Crystals of two elements, formation energy, mean nearest-neighbour distance, density and Debye temperature

Below are the formation energy, mean nearest-neighbour distance, density and Debye temperature of 11 crystals of two elements. All values were calculated with LDA, using CP2K.

| crystal | formation energy (eV/atom) | mean nearest-neighbour distance (Å) | density (g/cm³) | elastic Debye temperature (K) |
|---|---|---|---|---|
| ScN (P6_3/mmc) | -2.25 | 2.11 | 3.8 | 625.30 |
| Y2Se3 (P-3m1) | -1.81 | 2.79 | 5.5 | 199.21 |
| ZnS (zinc blende) | -0.95 | 2.30 | 4.3 | 368.63 |
| FeSe2 (Pnnm) | -0.44 | 2.32 | 7.5 | 498.80 |
| NiSi2 (fluorite) | -0.39 | 2.31 | 5.0 | 478.98 |
| Ni2Sn (P6_3/mmc) | -0.09 | 2.47 | 10.0 | 296.96 |
| Al3Cu (C2/m) | -0.07 | 2.62 | 4.2 | 429.74 |
| ZnAg (WC type) | -0.05 | 2.70 | 9.6 | 270.04 |
| CuTe (rock salt) | 0.03 | 2.69 | 8.1 | 239.39 |
| Ge3Sn (P-4m2) | 0.05 | 2.49 | 5.7 | 311.75 |
| B2Te5 (I4/m) | 0.24 | 2.38 | 6.2 | 233.53 |

In most cases, a crystal whose mean nearest-neighbour distance is larger has a lower Debye temperature. Al3Cu and B2Te5 run against this tendency. Al3Cu has the larger mean nearest-neighbour distance, 2.62 Å against 2.38 Å, but its Debye temperature, 429.74 K, is higher than the 233.53 K of B2Te5. The Debye temperature ranges from 199.21 K for Y2Se3 to 625.30 K for ScN.